## Point defects in crystals that contain scandium: maximum gap near the Fermi level, outward shift of the neighbours and maximum shift of a host atom

Calculated values of maximum gap near the Fermi level, outward shift of the neighbours and maximum shift of a host atom are given below for 9 point defects in crystals that contain scandium. All calculations used PBE and were run in the unnamed plane-wave code.

| crystal | crystal structure | defect | max. gap near the Fermi level (eV) | mean outward shift of neighbours (Å) | max. shift of a host atom (Å) |
|---|---|---|---|---|---|
| Sc2ZnGeO6 | R3 | Zn-on-Sc antisite (site 1 of 2), cell of 40 atoms | 3.1 | 0.0 | 0.17 |
| Sc2GaInO6 | R3 | In-on-Sc antisite (site 1 of 2), cell of 40 atoms | 2.9 | 0.0 | 0.07 |
| Sc3Al2GaN6 | R3 | Ga-on-Sc antisite, cell of 24 atoms | 2.6 | −0.1 | 0.12 |
| ScAlGa6O12 | P1 | O vacancy (site 3 of 12), cell of 39 atoms | 2.4 | −0.1 | 0.27 |
| YSc2Al2InN6 | P1 | In-on-Sc antisite (site 1 of 2), cell of 36 atoms | 2.4 | 0.1 | 0.13 |
| Sc4SeS5 | – | S vacancy (site 1 of 5), sheet, cell of 29 atoms | 1.1 | 0.1 | 0.21 |
| Sc3InN4 | Pmm2 | N vacancy (site 3 of 4), cell of 31 atoms | 0.9 | 0.0 | 0.21 |
| Y2Sc2InN5 | C2/m | N vacancy (next to 1 In, 3 Sc and 2 Y), cell of 29 atoms | 0.3 | 0.1 | 0.23 |
| ScAl3C3 | P6_3/mmc | Sc vacancy, cell of 55 atoms | 0.2 | 0.1 | 0.31 |

Crystals whose maximum shift of a host atom is larger mostly show a smaller maximum gap near the Fermi level. Compare the O vacancy in ScAlGa6O12 with the N vacancy in Sc3InN4: maximum shift of a host atom 0.27 Å against 0.21 Å, maximum gap near the Fermi level 2.4 eV against 0.9 eV. Here the larger maximum shift of a host atom comes with a larger maximum gap near the Fermi level, contrary to the tendency. The comparison of the Zn-on-Sc antisite in Sc2ZnGeO6 with the Ga-on-Sc antisite in Sc3Al2GaN6 also runs counter to the pattern. The maximum shift of a host atom is larger for the Zn-on-Sc antisite in Sc2ZnGeO6 (0.17 Å against 0.12 Å), whereas the maximum gap near the Fermi level of the Zn-on-Sc antisite in Sc2ZnGeO6 is larger (3.1 eV against 2.6 eV). The largest maximum gap near the Fermi level belongs to the Zn-on-Sc antisite in Sc2ZnGeO6 (3.1 eV) and the smallest to the Sc vacancy in ScAl3C3 (0.2 eV). The 3 crystals that contain oxygen have a mean maximum gap near the Fermi level of 2.8 eV, against 1.2 eV for the remainder.